We calculated the distance to the site's neighbours and change in volume per atom of 10 point defects in crystals that contain zinc with r2SCAN, using VASP, and collected the results in the table below.

| crystal | crystal structure | defect | mean distance to neighbours (Å) | change in volume (%) |
|---|---|---|---|---|
| MgZn3O4 | Pmc2_1 | 12.5% N | 2.002 | 0.89 |
| Mg3ZnO4 | C2/m | Cu-doped, cell of 32 atoms | 2.132 | -0.16 |
| Mg2ZnO3 | P-6m2 | In-doped, cell of 48 atoms | 2.150 | 2.26 |
| Mg2Zn4Se3S3 | P3m1 | Al-doped, cell of 36 atoms | 2.346 | 1.18 |
| Cu2ZnSnS4 | I-42m | 12.5% Mn | 2.397 | 2.21 |
| ZnAl2S4 | I-4 | 25% Ge | 2.400 | 2.72 |
| BaZn2As2 | I4/mmm | P-doped, cell of 25 atoms | 2.473 | -0.76 |
| Zn2BeS3 | P3m1 | 25% In | 2.659 | 6.67 |
| ZnHgS2 | P2 | 16.7% I | 2.990 | 9.23 |
| HfZn2 | cubic Laves | 25% Ta | 3.010 | -2.38 |

Within this set of crystals, the distance to the site's neighbours showed no clear dependence on the change in volume per atom. Averaged over the 5 crystals that contain sulfur, the change in volume per atom was 4.40 %. The remaining crystals averaged -0.03 %. Of the crystals listed, ZnHgS2 with 16.7% I had the largest change in volume per atom (9.23 %) and HfZn2 with 25% Ta the smallest (-2.38 %).